### Mean nearest-neighbour distance and density, calculated for crystals that contain tellurium

For each of 14 crystals that contain tellurium, the table gives the mean nearest-neighbour distance and density as calculated with PBE+D3(BJ) in VASP.

| crystal | structure | mean nearest-neighbour distance (Å) | density (g/cm³) |
|---|---|---|---|
| PtIrTe2S2 | Cm | 2.498 | 9.8 |
| Hf2Sn2Te4SeS3 | Pm | 2.668 | 6.4 |
| Tl4TeSeC2 | R3m | 2.432 | 8.4 |
| Zr3TiTe8 | P2/m | 2.839 | 6.7 |
| CeTe3 | Cmcm | 3.152 | 7.3 |
| Sn4TeS7 | P3m1 | 2.620 | 4.9 |
| InBi2SbTe4Se2 | Cm | 2.918 | 7.2 |
| Nb2Bi2Te3Se5 | Pm | 2.678 | 6.9 |
| VTeSe | P-6m2 | 2.583 | 6.7 |
| Zr2Te3Se | P-6m2 | 2.855 | 6.4 |
| Ta2W2TeSe7 | Cm | 2.568 | 9.2 |
| HgPbTe2 | R3m | 2.902 | 7.3 |
| Pt3TeSe5 | R3 | 2.546 | 9.9 |
| TeSeO6 | C2 | 1.859 | 4.8 |

The highest density belongs to Pt3TeSe5 and the lowest density to TeSeO6. The mean nearest-neighbour distance does not follow the density in any clear way here.